# Crystals of space group P-3m1 that contain selenium, computed density, minimum optical phonon frequency and lattice parameter a

This table holds calculated density, minimum optical phonon frequency and lattice parameter a for 6 crystals of space group P-3m1 that contain selenium. The calculations used SevenNet-l3i5+D3(BJ) as implemented in SevenNet 0.13.0. The mean atomic mass is not a calculated result. It follows from the formula.

| crystal | density (g/cm³) | min. optical phonon at Γ (cm⁻¹) | a (Å) | mean atomic mass (u) |
|---|---|---|---|---|
| HfSn4Se10 | 6.16 | 12.96 | 3.8076 | 96.20 |
| Gd2SeO2 | 7.95 | 95.74 | 3.8722 | 85.09 |
| Al2Cd2Se5 | 5.11 | 34.70 | 3.9471 | 74.85 |
| Zn2Al2Se5 | 4.82 | -73.77 | 3.8129 | 64.40 |
| Ca2Al2Se5 | 3.83 | 40.98 | 3.9910 | 58.78 |
| Mg2Al2Se5 | 4.00 | 37.64 | 3.8601 | 55.27 |

A higher minimum optical phonon frequency mostly goes with a larger lattice parameter a in this table. Compare HfSn4Se10 and Zn2Al2Se5: minimum optical phonon frequency 12.96 cm⁻¹ against -73.77 cm⁻¹, lattice parameter a 3.8076 Å against 3.8129 Å. Despite the higher minimum optical phonon frequency, HfSn4Se10 has the smaller lattice parameter a.

Phonon frequencies in the table that are negative are imaginary frequencies. Where one appears, the structure is unstable as given.